# Calculated band gap and formation energy for crystals that contain sulfur

Calculations with PBE in Quantum ESPRESSO provide the band gap and formation energy of 11 crystals that contain sulfur, which are given in the table below. The mean atomic mass is included for reference. It is derived from the formula, not from the calculations.

| crystal | structure | band gap (eV) | formation energy (eV/atom) | mean atomic mass (u) |
|---|---|---|---|---|
| AuPS4 | I-4 | 0.00 | -0.02 | 59.4 |
| CuPb4Se4S4 | R3m | 0.00 | -0.08 | 102.8 |
| CuSeS | Pmn2_1 | 0.00 | -0.08 | 58.2 |
| Ni2SbPS2 | P2_1 | 0.00 | -0.29 | 55.7 |
| TaBiS4 | Cmmm | 0.00 | -0.51 | 86.4 |
| VCu3Se2S2 | Cmm2 | 0.86 | -0.56 | 58.0 |
| ZnS | R3m | 2.03 | -0.83 | 48.7 |
| Zr3Hf2S10 | R-3m | 0.00 | -1.27 | 63.4 |
| Mg6Se5S | Cm | 2.64 | -1.28 | 47.7 |
| CaZrS3 | Pnma | 1.24 | -1.78 | 45.5 |
| ZrHfS3O | Imma | 0.17 | -1.88 | 63.6 |

A tendency can be seen in the table: a larger band gap mostly comes with a lower formation energy. Not every pair follows this pattern. For ZnS the band gap is 2.03 eV and for ZrHfS3O it is 0.17 eV, so ZnS has the larger band gap, yet the formation energy of ZnS, -0.83 eV/atom, is higher than the -1.88 eV/atom of ZrHfS3O. A further exception is found when VCu3Se2S2 is compared with Zr3Hf2S10: VCu3Se2S2 has the larger band gap (0.86 eV against 0.00 eV), yet its formation energy is higher than that of Zr3Hf2S10 (-0.56 eV/atom against -1.27 eV/atom). The formation energy is highest for AuPS4, at -0.02 eV/atom, and lowest for ZrHfS3O, at -1.88 eV/atom. The 3 crystals that contain zirconium have a mean formation energy of -1.64 eV/atom, while the others have one of -0.46 eV/atom. It should be kept in mind that such calculations do not establish whether every one of these crystals can be made. Some are known only on paper.